Table of net spin moment per atom, volume per atom, formation energy and density: crystals of space group R-3m

Listed here are the net spin moment per atom, volume per atom, formation energy and density of 6 crystals of space group R-3m, as obtained from PBEsol calculations run in GPAW.

| crystal | net moment per atom (μB) | volume per atom (Å³) | formation energy (eV/atom) | density (g/cm³) |
|---|---|---|---|---|
| Cs4CdNi3F12 | 0.3 | 16.4 | −2.212 | 5.32 |
| BaCuCl2F2 | 0.2 | 22.7 | −1.700 | 3.78 |
| Co3Ge2S2 | 0.1 | 13.2 | −0.373 | 6.92 |
| LiFe6Ge4 | 0.8 | 12.4 | −0.223 | 7.73 |
| Ga2Fe4Co | 1.2 | 11.6 | −0.147 | 8.63 |
| Co3PtSnS2 | 0.4 | 14.5 | −0.145 | 9.09 |

The density ranges from 3.78 g/cm³ for BaCuCl2F2 to 9.09 g/cm³ for Co3PtSnS2. On the whole, a higher formation energy goes together with a higher density in this table. Compare BaCuCl2F2 with Cs4CdNi3F12. The formation energy of BaCuCl2F2 is higher (−1.700 eV/atom against −2.212 eV/atom), while its density is lower (3.78 g/cm³ against 5.32 g/cm³), contrary to the tendency. The mean density is 8.21 g/cm³ for the 3 crystals that contain cobalt and 5.61 g/cm³ for all others.